Effective electron mass, minimum direct gap and density of crystals of space group P-3m1 that contain carbon

Using GPAW with LDA, we computed the effective electron mass, minimum direct gap and density of 7 crystals of space group P-3m1 that contain carbon. The results are listed in the table.

```
crystal  electron mass (mₑ)  minimum direct gap (eV)  density (g/cm³)
BeAl2C2                0.38                     3.00            3.003
MgAl2C2                0.37                     3.00            3.058
CaAl2C2                0.38                     1.87            3.129
SrAl2C2                0.35                     1.28            4.032
Rb2PtC2                0.27                     1.06            5.317
Cs2PtC2                0.30                     1.20            5.997
Hf2CN4                 1.16                     2.66            8.540
```

Crystals with a larger effective electron mass tended to have a larger minimum direct gap as well. An exception to this was CaAl2C2: its effective electron mass (0.38 mₑ) was larger than that of MgAl2C2 (0.37 mₑ), but its minimum direct gap (1.87 eV) was smaller than that of MgAl2C2 (3.00 eV).